# A table of band gap, effective hole mass and effective electron mass for crystals that contain aluminium

We calculated the band gap, effective hole mass and effective electron mass of 13 crystals that contain aluminium using r2SCAN as implemented in GPAW. The table below collects the values. The calculations started from structures that had already been relaxed with PBE.

```
crystal,band gap (eV),hole mass (mₑ),electron mass (mₑ)
LiAlO2 (P4_12_12),5.3,2.6,0.48
Li2AlGaO4 (C222_1),4.5,2.7,0.45
Al4Sb2AsP (Pm),1.0,0.3,0.35
Al2GaBN4 (Pm),4.1,0.7,0.33
Al3Ga2InP6 (P31m),1.9,0.3,0.32
Al8AsP7 (Pmm2),1.8,0.4,0.32
Al5InN6 (R3),3.4,0.9,0.28
Al2GaB3P3N3 (P31m),1.3,0.4,0.28
AlGa5As2P4 (P3m1),0.7,0.2,0.24
Al4Sb3As (P-4m2),1.3,0.2,0.18
AlGaSbP (Pmm2),0.5,0.2,0.16
Al3SbAs2 (P3m1),1.1,0.2,0.12
AlGa5As6 (Cm),0.8,0.1,0.05
```

Among these crystals, Li2AlGaO4 had the largest effective hole mass, at 2.7 mₑ, and AlGa5As6 the smallest, at 0.1 mₑ. The band gap and the effective hole mass tended to go up together in this table. Not every pair followed this tendency. Al4Sb3As had the larger band gap (1.3 eV against 1.0 eV for Al4Sb2AsP), yet its effective hole mass was smaller: 0.2 mₑ against 0.3 mₑ.